A table of maximum zone-centre phonon frequency without LO shift, elastic constant C12 and elastic constant C44 for crystals of space group F-43m

The maximum zone-centre phonon frequency without LO shift, elastic constant C12 and elastic constant C44 of 10 crystals of space group F-43m fill the table below. None of these numbers is measured. The unnamed code computes them all with PBEsol.

```
crystal	max. phonon at Γ, no LO shift (cm⁻¹)	C12 (GPa)	C44 (GPa)
Cu6SiO8	819.5	38	9.1
Li2CdAg	352.8	47	32.2
AlNiAg2	233.4	144	48.2
ScInPdPt	218.6	141	74.0
GaAgPtRu	215.0	192	76.5
TiTaAlW	321.1	169	91.7
TiAgPtRu	200.0	214	93.6
ZrHfAl4	490.1	52	95.4
NbRuMo2	210.8	194	96.6
TiAlCuPt	286.5	172	98.8
```

Cu6SiO8 has the highest maximum zone-centre phonon frequency without LO shift in the table, 819.5 cm⁻¹, while TiAgPtRu has the lowest, 200.0 cm⁻¹. Sort the crystals by maximum zone-centre phonon frequency without LO shift, and their elastic constants C12 mostly run the other way. Compare TiTaAlW with ScInPdPt. The maximum zone-centre phonon frequency without LO shift is higher for TiTaAlW, 321.1 cm⁻¹ against 218.6 cm⁻¹, and still the elastic constant C12 of TiTaAlW is higher: 169 GPa against 141 GPa. On average, the maximum zone-centre phonon frequency without LO shift comes to 208.6 cm⁻¹ for the 3 crystals that contain ruthenium and to 388.9 cm⁻¹ for the rest.